Here 8 elemental crystals are compared by their density and volume per atom, each value calculated with revPBE as implemented in VASP.

| crystal | density (g/cm³) | volume per atom (Å³) |
|---|---|---|
| Ta (P6_3/mmc) | 15.79 | 19.0 |
| Rh (Pm-3n) | 11.56 | 14.8 |
| Tl (fcc) | 10.36 | 32.8 |
| Mn (bcc) | 8.32 | 11.0 |
| In (fcc) | 6.72 | 28.4 |
| Sb (R-3m) | 6.16 | 32.8 |
| Ga (P6/mmm) | 5.83 | 19.9 |
| P (bcc) | 3.60 | 14.3 |

Within this table, volume per atom and density show no clear relation. Density is the mean atomic mass divided by the volume per atom. With the mass in u and the volume in Å³, multiplying the quotient by 1.6605 gives g/cm³.